# Entropy at 298 K, linear thermal expansion coefficient at 300 K and transverse speed of sound across crystals that contain oxygen

Here are 14 crystals that contain oxygen, each with its entropy at 298 K, linear thermal expansion coefficient at 300 K and transverse speed of sound. The numbers come from calculations with PET-OMAD-S, run in UPET. These results say nothing about whether each crystal can be made. Some of them are purely theoretical.

| crystal | entropy at 298 K (J/(K·mol of atoms)) | linear thermal expansion at 300 K (×10⁻⁶/K) | transverse speed of sound (km/s) |
|---|---|---|---|
| Sc2GaCu3O6 (C2/m) | 22 | 2.9 | 3.10 |
| YTaO4 (I4_1/amd) | 24 | 4.3 | 2.55 |
| LuYV2O8 (I-4m2) | 21 | 4.8 | 3.11 |
| Ga2InCu3O6 (C2/m) | 22 | 6.4 | 2.89 |
| MgSiO3 (R-3) | 11 | 6.8 | 5.75 |
| TiO2 (P2_1/c) | 14 | 7.6 | 4.64 |
| CdSO4 (Cmcm) | 21 | 9.0 | 2.50 |
| MgCO3 (R-3c) | 13 | 9.5 | 4.91 |
| LiTaO3 (R3c) | 18 | 10.9 | 3.46 |
| MgO (rock salt) | 14 | 11.0 | 5.96 |
| SrCaW2O8 (I-4) | 23 | 12.3 | 2.23 |
| MgZnO2 (P4/mmm) | 19 | 14.1 | 4.35 |
| BaSr3O4 (Pm-3m) | 32 | 15.4 | 3.06 |
| RbTlO2 (R-3m) | 32 | 16.1 | 1.90 |

There is a clear tendency here. The entropy at 298 K is usually lower when the transverse speed of sound is higher. Compare BaSr3O4 with CdSO4. The transverse speed of sound is 3.06 km/s for BaSr3O4 and 2.50 km/s for CdSO4. The entropy at 298 K is 32 J/(K·mol of atoms) for BaSr3O4 and 21 J/(K·mol of atoms) for CdSO4. So BaSr3O4 has the higher transverse speed of sound but the higher entropy at 298 K. Take LuYV2O8 and BaSr3O4. Their transverse speed of sound is almost equal, at 3.11 km/s and 3.06 km/s. Yet the entropy at 298 K is 21 J/(K·mol of atoms) for one and 32 J/(K·mol of atoms) for the other.